Table of band gap, density and mean nearest-neighbour distance for crystals that contain sulfur

The band gap, density and mean nearest-neighbour distance were calculated for 8 crystals that contain sulfur. The method is LDA. The program is SIESTA.

```
crystal,structure,band gap (eV),density (g/cm³),mean nearest-neighbour distance (Å)
ScSbTe2S,R3m,0.00,5.755,2.7976
CdHgTeS,R3m,0.00,6.824,2.5903
Mo2Te2SeS,P-6m2,0.00,7.298,2.5848
Hg6SeS5,P3m1,0.00,7.892,2.5300
Nb3SnS8,R3m,0.00,4.745,2.4634
NbW3S8,P-6m2,0.00,7.276,2.4068
Zn3SeS2,Cc,1.97,4.698,2.3265
NaHS,Pbcm,3.07,2.022,1.8420
```

The mean nearest-neighbour distance is largest for ScSbTe2S (2.7976 Å) and smallest for NaHS (1.8420 Å). The mean nearest-neighbour distance and the band gap tend to move in opposite directions. A larger mean nearest-neighbour distance mostly goes with a smaller band gap.

With LDA, band gaps usually come out smaller than measured.